### A data brief on crystals of space group R3m: effective electron mass, band gap and mean nearest-neighbour distance

Listed here are 7 crystals of space group R3m together with their effective electron mass, band gap and mean nearest-neighbour distance. The values come from HISS calculations run in the unnamed plane-wave code.

| crystal | electron mass (mₑ) | band gap (eV) | mean nearest-neighbour distance (Å) |
|---|---|---|---|
| MgGaInSe4 | 0.2 | 0.8 | 2.503 |
| Al2GaIn2Sb5 | 0.1 | 0.9 | 2.683 |
| Al2GaIn2As5 | 0.1 | 1.4 | 2.478 |
| Al2GaIn2P5 | 0.3 | 2.2 | 2.389 |
| Al2GaIn2N5 | 0.2 | 2.7 | 1.934 |
| LaSbO3 | 0.7 | 5.3 | 2.022 |
| ScSbO3 | 0.6 | 5.3 | 1.988 |

The mean nearest-neighbour distance ranges from 1.934 Å for Al2GaIn2N5 to 2.683 Å for Al2GaIn2Sb5. As a rule, the band gap is smaller where the mean nearest-neighbour distance is larger, though the trend is not strict. One exception is LaSbO3. Its mean nearest-neighbour distance of 2.022 Å is larger than the 1.934 Å of Al2GaIn2N5, but its band gap, 5.3 eV, is larger than that of Al2GaIn2N5, 2.7 eV.

These results say nothing about whether each crystal can actually be made. Some are known only from calculations.